### Computed density and mean nearest-neighbour distance across crystals that contain niobium

Runs with PET-MAD-S 1.6 in UPET 0.3.1 give the density and mean nearest-neighbour distance of 14 crystals that contain niobium shown below.

<table>
<tr><th>crystal</th><th>structure</th><th>density (g/cm³)</th><th>mean nearest-neighbour distance (Å)</th></tr>
<tr><td>NbW3C2N2</td><td>Pmm2</td><td>13.7</td><td>2.1825</td></tr>
<tr><td>TiNb</td><td>P-3m1</td><td>6.4</td><td>2.8985</td></tr>
<tr><td>Nb2VN3</td><td>R32</td><td>7.6</td><td>2.1672</td></tr>
<tr><td>Na2Nb3S6</td><td>R32</td><td>4.0</td><td>2.5548</td></tr>
<tr><td>Ta2NbC3</td><td>R32</td><td>11.7</td><td>2.2574</td></tr>
<tr><td>Nb4CN3</td><td>C2/m</td><td>8.1</td><td>2.2060</td></tr>
<tr><td>TiNbC</td><td>P3m1</td><td>6.2</td><td>2.1527</td></tr>
<tr><td>HfNb3Si4</td><td>Pmmm</td><td>7.3</td><td>2.6034</td></tr>
<tr><td>Ta2NbCrN4</td><td>P3m1</td><td>9.6</td><td>1.9456</td></tr>
<tr><td>Ta2NbC3</td><td>P-6m2</td><td>10.4</td><td>2.1277</td></tr>
<tr><td>NbSiC2</td><td>P6_3mc</td><td>4.9</td><td>1.9592</td></tr>
<tr><td>ZrTaNb2N4</td><td>Pmm2</td><td>9.7</td><td>2.2145</td></tr>
<tr><td>TaNbAg2O6</td><td>R-3</td><td>8.1</td><td>2.0718</td></tr>
<tr><td>NbP2</td><td>P6/mmm</td><td>5.8</td><td>2.5298</td></tr>
</table>

Knowing the mean nearest-neighbour distance of a crystal here says little about its density. The crystals Ta2NbCrN4 and NbSiC2 have nearly the same mean nearest-neighbour distance, 1.9456 Å and 1.9592 Å, but clearly different densities, 9.6 g/cm³ and 4.9 g/cm³.